Crystals of space group P-6m2: density and formation energy

For 15 crystals of space group P-6m2, the table gives the density and formation energy that SevenNet 0.13.0 yields at the SevenNet-l3i5 level.

| crystal | density (g/cm³) | formation energy (eV/atom) |
|---|---|---|
| Ru6GePb | 12.1 | 0.33 |
| Sc2TlAs2P | 4.9 | -0.49 |
| CaY6Ag | 4.5 | 0.11 |
| Na2LiSbO4 | 3.7 | -1.31 |
| Ta2Nb3C5 | 9.9 | -0.16 |
| Na2LiAsO4 | 3.3 | -1.28 |
| Au4Si3Ge3 | 9.2 | 0.17 |
| Mn6PdIr | 10.9 | -0.08 |
| Sc4AlGeC2 | 3.7 | -0.58 |
| Na2LiBiO4 | 4.8 | -1.11 |
| Ba2TlPCl2 | 4.4 | -1.44 |
| Ta2Mo3C5 | 10.9 | -0.15 |
| TiCo4Mo | 8.6 | -0.22 |
| RbZnCO3F | 3.9 | -1.67 |
| Al3Cu3Ag2 | 6.4 | 0.04 |

A higher density tends to go with a higher formation energy in this set. Ta2Nb3C5 and CaY6Ag run against this tendency: Ta2Nb3C5 has the higher density of the two (9.9 g/cm³ against 4.5 g/cm³), yet its formation energy, -0.16 eV/atom, is lower than that of CaY6Ag, 0.11 eV/atom. The density grows at every step of the series Na2LiAsO4 3.3 g/cm³, Na2LiSbO4 3.7 g/cm³, Na2LiBiO4 4.8 g/cm³. The table places Ru6GePb at the top in density, with 12.1 g/cm³, and Na2LiAsO4 at the bottom, with 3.3 g/cm³. The 4 crystals that contain oxygen have a mean density of 3.9 g/cm³, the others one of 7.8 g/cm³.

Such calculations cannot settle whether each crystal here can be made, and a few of them exist only on paper.